Calculated volume per atom, formation energy and density for crystals that contain sulfur

For 11 crystals that contain sulfur, we calculated the volume per atom, formation energy and density with HSE06, using VASP 6.6.1. The results are collected in the following table. Unlike the other columns, the mean atomic mass is simply worked out from the formula.

| crystal | structure | mean atomic mass (u) | volume per atom (Å³) | formation energy (eV/atom) | density (g/cm³) |
|---|---|---|---|---|---|
| Sc2CuAgS4 | I-4 | 48.7 | 22.73 | -1.305 | 3.6 |
| Mg2TeS | Cm | 52.1 | 27.64 | -1.240 | 3.1 |
| SrAu2SiS4 | I222 | 79.7 | 24.39 | -0.893 | 5.4 |
| Cd4SeS3 | Cm | 78.1 | 26.40 | -0.743 | 4.9 |
| AlGa3Te2Se2S2 | P1 | 71.3 | 27.65 | -0.728 | 4.3 |
| GaCuS2 | I-42d | 49.3 | 18.89 | -0.721 | 4.3 |
| CuSbS2 | Pnma | 62.4 | 20.95 | -0.302 | 4.9 |
| Cu2HgSiTe3S | Cm | 96.3 | 25.89 | -0.286 | 6.2 |
| Ag2HgSiTe3S | Cm | 107.4 | 29.81 | -0.252 | 6.0 |
| ZnCu3S4 | P-43m | 48.0 | 18.08 | -0.243 | 4.4 |
| Au2HgSiTe3S | Cm | 129.7 | 28.75 | -0.155 | 7.5 |

The largest volume per atom in the table belongs to Ag2HgSiTe3S, with 29.81 Å³, and the smallest to ZnCu3S4, with 18.08 Å³. Crystals with a higher mean atomic mass mostly have a larger volume per atom as well. This does not hold for SrAu2SiS4 and Mg2TeS. The mean atomic mass of SrAu2SiS4 is higher (79.7 u against 52.1 u), but its volume per atom of 24.39 Å³ is smaller than the 27.64 Å³ of Mg2TeS. A further case that runs against the tendency: Cu2HgSiTe3S has a higher mean atomic mass than AlGa3Te2Se2S2 (96.3 u and 71.3 u), and still its volume per atom is smaller, at 25.89 Å³ compared with 27.65 Å³ for AlGa3Te2Se2S2. The series Cu2HgSiTe3S 25.89 Å³, Ag2HgSiTe3S 29.81 Å³, Au2HgSiTe3S 28.75 Å³ shows no steady trend in the volume per atom as the element moves down the group. If you take only the 5 crystals that contain copper, the mean volume per atom is 21.31 Å³, compared with 27.44 Å³ for the rest.